**Computed ionisation energy, electron affinity and minimum direct gap of films that contain sulfur**

The table below lists ionisation energy, electron affinity and minimum direct gap for 9 films that contain sulfur, all calculated with r2SCAN in GPAW 26.7.0. The crystal structures had been relaxed beforehand, using PBE.

```
crystal         crystal structure                    film  ionisation energy (eV)  electron affinity (eV)  minimum direct gap (eV)
GaInS3(010)                    Cm                   7.7 Å                   6.613                   4.300                      2.3
Zn2SeS(11-20)                P3m1                   5.9 Å                   6.346                   3.398                      2.9
ZnS(10-10)               wurtzite                  13.3 Å                   6.287                   3.603                      2.7
HfTiS4(010)                    Pc                  18.6 Å                   6.245                   5.369                      1.0
AgGaS2(110)                 I-42d                  10.2 Å                   6.188                   4.247                      2.0
HgS(10-10)               wurtzite                   3.7 Å                   5.660                   4.477                      1.2
ZnBeTeS(11-20)                R3m                   7.8 Å                   5.576                   3.218                      2.5
CuInS2(110)                 I-42d                   9.9 Å                   5.224                   4.433                      0.8
Rb2S(111)                       –  9 Å, Rb at the surface                   2.983                   0.818                      2.3
```

The minimum direct gap and the electron affinity tend to move in opposite directions: where the minimum direct gap is larger, the electron affinity is mostly smaller. Look at ZnS(10-10) and Rb2S(111) to see that the rule is not strict: ZnS(10-10) has a larger minimum direct gap (2.7 eV against 2.3 eV), but a larger electron affinity (3.603 eV against 0.818 eV).